The values below were calculated, not measured. They cover effective hole mass, formation energy and shear modulus for 8 crystals that contain sulfur and were obtained with rev-vdW-DF2 in Quantum ESPRESSO.

```
crystal	structure	hole mass (mₑ)	formation energy (eV/atom)	shear modulus (GPa)
AlSiPS	P3m1	0.460	-0.58	23.0
AlSnPS	P3m1	0.312	-0.44	20.5
MoS2	P6_3/mmc	0.771	-1.04	39.5
GaInS2	Cm	0.393	-0.63	21.4
WMoS4	P-6m2	0.734	-1.01	41.8
W3Se5S	Cm	0.872	-0.62	35.5
SnS	Pnma	0.286	-0.60	20.8
WS2	R3m	0.681	-0.97	42.1
```

In most pairs of crystals, the one with the higher formation energy had the lower shear modulus. WS2 and MoS2 did not fit the tendency. WS2 had the higher formation energy, -0.97 eV/atom against -1.04 eV/atom, and still the higher shear modulus, 42.1 GPa against 39.5 GPa. At the top of the range in shear modulus stood WS2 with 42.1 GPa, and at the bottom AlSnPS with 20.5 GPa. Averaged over the 3 crystals that contain tungsten, the shear modulus was 39.8 GPa. For the rest it was 25.0 GPa.